## Table of change in volume per atom and distance to the site's neighbours for point defects in crystals that contain selenium

Below are the change in volume per atom and distance to the site's neighbours for 13 point defects in crystals that contain selenium. I obtained every value from PET-MAD-S 1.6 calculations run in UPET.

| crystal | crystal structure | defect | change in volume (%) | mean distance to neighbours (Å) |
|---|---|---|---|---|
| Zn2TeSe | P2 | Br-doped, cell of 24 atoms | 0.36 | 3.007 |
| TlCu2Se2 | I4/mmm | 25% S | -2.05 | 2.334 |
| Cd2SeS | P-4m2 | P-doped, cell of 32 atoms | 0.31 | 2.485 |
| ThBiSe | P4/nmm | Lu-doped, cell of 24 atoms | -0.48 | 3.219 |
| GaCuSe2 | I-42d | Ge-doped, cell of 32 atoms | 0.44 | 2.463 |
| HgSe | zinc blende | Au-doped, cell of 32 atoms | -1.01 | 2.582 |
| ZnHgSeS | R3m | 14.3% Au, +3% biaxial strain in the (0001) plane | -0.59 | 2.558 |
| Cd7HgTe2Se6 | Amm2 | As-doped, cell of 32 atoms | -0.04 | 2.563 |
| Zn6TeSe3S2 | P2 | N-doped, cell of 24 atoms | -5.05 | 1.978 |
| Bi2Se | I4_1/amd | Te-doped, cell of 24 atoms | 1.19 | 3.123 |
| Zn5Te3Se2 | R3m | In-doped, cell of 30 atoms | 1.88 | 2.776 |
| AlCuSe2 | I-42d | Si-doped, cell of 32 atoms | -0.51 | 2.335 |
| Ag2HgSiSe2S2 | C2 | O-doped, cell of 32 atoms | -2.26 | 1.588 |

The change in volume per atom ranges from -5.05 % for N-doped Zn6TeSe3S2 to 1.88 % for In-doped Zn5Te3Se2. Broadly, a crystal with a larger distance to the site's neighbours also has a larger change in volume per atom in these results.

The trend does not hold for Lu-doped ThBiSe and Ge-doped GaCuSe2. Although the distance to the site's neighbours of Lu-doped ThBiSe is larger (3.219 Å compared with 2.463 Å), its change in volume per atom of -0.48 % is smaller than the 0.44 % of Ge-doped GaCuSe2. The 4 crystals that contain sulfur have a mean change in volume per atom of -1.90 %, while the others average -0.02 %.